**Table of density, formation energy and Fermi velocity for crystals that contain lead**

For 18 crystals that contain lead, we calculated the density, formation energy and Fermi velocity with r2SCAN, running VASP. Here is what came out. The mean atomic mass needs no calculation, since the formula fixes it.

```
crystal               mean atomic mass (u)  density (g/cm³)  formation energy (eV/atom)  mean Fermi velocity (×10⁵ m/s)
Ag2Pb (antifluorite)                   141              9.6                      0.2869                          10.542
Pd3Pb (Cu3Au type)                     132             12.9                     −0.3156                           2.320
MgPb3 (Cu3Au type)                     161              9.3                     −0.0086                           8.034
IrPb (R-3m)                            200             16.7                      0.5837                           5.713
GePbCO (P3m1)                           77              7.7                      0.3902                           2.918
CaMg2Pb (P4/mmm)                        74              4.4                     −0.1300                           7.120
CdAg2Pb (F-43m)                        134             10.2                      0.1399                          10.916
Al2Pb (I4/mmm)                          87              6.6                      0.2849                          11.897
Zn2CdPb (F-43m)                        113              8.6                      0.2902                          10.174
GePb2 (fluorite)                       162              8.8                      0.1644                           7.753
LiAg2Pb (Heusler)                      107              9.1                     −0.1204                          10.871
IrPbAsP (P3m1)                         126              8.4                     −0.0513                           6.907
Li2InPb (Heusler)                       84              6.8                     −0.3412                          12.428
Cu3Pb (I4/mmm)                          99             10.9                      0.2617                           9.272
RuPbAsP (P3m1)                         104              7.1                      0.0289                           5.095
Cu2Pb (I4/mmm)                         111             10.7                      0.2995                           9.601
RhPbAsP (P3m1)                         104              7.1                     −0.0716                           6.956
Li2CdPb (Heusler)                       83              7.0                     −0.2945                          10.700
```

The Fermi velocity and the density don't seem to be connected in any clear way here. The Fermi velocity ranges from 2.320 ×10⁵ m/s for Pd3Pb up to 12.428 ×10⁵ m/s for Li2InPb.